Summary of band gap, elastic constant C11 and Debye temperature in crystals that contain lutetium

This table covers 15 crystals that contain lutetium. Their band gap, elastic constant C11 and Debye temperature were calculated in the unnamed plane-wave code at the r2SCAN level.

| crystal | structure | band gap (eV) | C11 (GPa) | elastic Debye temperature (K) |
|---|---|---|---|---|
| LuPtBi | half-Heusler | 0.000 | 161 | 214.03 |
| LiLu | CsCl type | 0.000 | 54 | 214.49 |
| Lu2C | R-3m | 0.000 | 188 | 257.92 |
| Lu2Ga8Cu | P4/mmm | 0.000 | 133 | 275.55 |
| LuNi2 | cubic Laves | 0.000 | 202 | 314.87 |
| Lu3GaO6 | R-3 | 4.439 | 295 | 405.72 |
| Lu3AlO6 | R-3 | 4.965 | 312 | 437.73 |
| LuScAlBiO6 | R3 | 2.974 | 302 | 453.32 |
| LaLuAl2O6 | P-3m1 | 3.940 | 217 | 475.23 |
| Lu3InN4 | I4/mmm | 1.137 | 352 | 484.73 |
| LuAlGa2O6 | R3 | 4.257 | 372 | 548.30 |
| Lu2Si3N4O3 | P-42_1m | 3.106 | 328 | 580.97 |
| LuSc2AlO6 | R3 | 4.928 | 343 | 588.84 |
| LuB2C2 | P4/mbm | 0.000 | 547 | 641.38 |
| LuNbSi2O8 | I-4m2 | 3.190 | 414 | 641.54 |

Broadly, a higher elastic constant C11 goes with a higher Debye temperature in this set. Despite an elastic constant C11 of 312 GPa, higher than the 217 GPa of LaLuAl2O6, Lu3AlO6 has a Debye temperature of 437.73 K, which is lower than the 475.23 K of LaLuAl2O6. Of all entries, LuB2C2 has the highest elastic constant C11, at 547 GPa, and LiLu the lowest, at 54 GPa.